### Maximum shift of a host atom and outward shift of the neighbours for point defects in crystals that contain germanium

The table below gives calculated maximum shift of a host atom and outward shift of the neighbours for 7 point defects in crystals that contain germanium, obtained with PET-OMat-S as implemented in UPET.

\begin{tabular}{lrrrr}
\hline
crystal & crystal structure & defect & max. shift of a host atom (Å) & mean outward shift of neighbours (Å) \\
\hline
GeSn3O8 & Immm & O vacancy (site 1 of 3), cell of 23 atoms & 0.19 & -0.03 \\
Si7Ge & I-42m & Si vacancy (site 2 of 3), cell of 31 atoms & 0.22 & -0.21 \\
SiGe2Sn & P3m1 & Ge-on-Si antisite (site 3 of 3), cell of 36 atoms & 0.05 & 0.05 \\
Ge & P4\_32\_12 & Ge vacancy (site 2 of 2), cell of 23 atoms & 0.83 & 0.14 \\
SiGe7 & P3m1 & Ge vacancy (site 3 of 7), cell of 71 atoms & 0.39 & -0.38 \\
Si3Ge & P3m1 & Si vacancy (site 7 of 9), cell of 35 atoms & 0.36 & -0.19 \\
SiGe & Cm & Si vacancy (site 5 of 5), cell of 29 atoms & 0.57 & -0.28 \\
\hline
\end{tabular}

The Ge vacancy in Ge has the largest outward shift of the neighbours of all entries, at 0.14 Å. At the other end is the Ge vacancy in SiGe7, with -0.38 Å. No consistent link between outward shift of the neighbours and maximum shift of a host atom is apparent in these data.